Computed density and mean nearest-neighbour distance of crystals of space group I4_1/amd

The density and mean nearest-neighbour distance in the following table are calculated values. They were obtained with PBE in VASP for 15 crystals of space group I4_1/amd. Keep in mind that the mean atomic mass is given by the formula. It is not an output of the calculations.

```
crystal,density (g/cm³),mean atomic mass (u),mean nearest-neighbour distance (Å)
BaNa4N2,2.7,36.76,2.466
BaSi2,4.2,64.50,2.674
LaAl2,4.7,64.29,3.044
SrGa2,4.9,75.69,2.855
LiGaO2,5.0,27.17,1.992
Cu4O3,5.8,43.17,1.884
NaGdO2,6.1,53.06,2.343
LuVO4,6.1,48.32,1.814
BiNO4,6.3,47.83,1.564
LiErO2,6.7,51.55,2.225
ScCd2,6.8,89.93,3.099
TaGaO4,7.7,52.44,1.863
LuAlN2,8.5,57.49,2.048
Mo2N,9.4,68.64,2.096
HfTa,15.0,179.72,2.960
```

The mean atomic mass and the mean nearest-neighbour distance tend to move together in this table, although not every pair of crystals follows the pattern. TaGaO4 and BaNa4N2 go against this tendency. The mean atomic mass is 52.44 u for TaGaO4 and 36.76 u for BaNa4N2, so it is higher for TaGaO4, but the mean nearest-neighbour distance of TaGaO4 is smaller: 1.863 Å compared with 2.466 Å. The mean nearest-neighbour distance ranges from 1.564 Å for BiNO4 to 3.099 Å for ScCd2.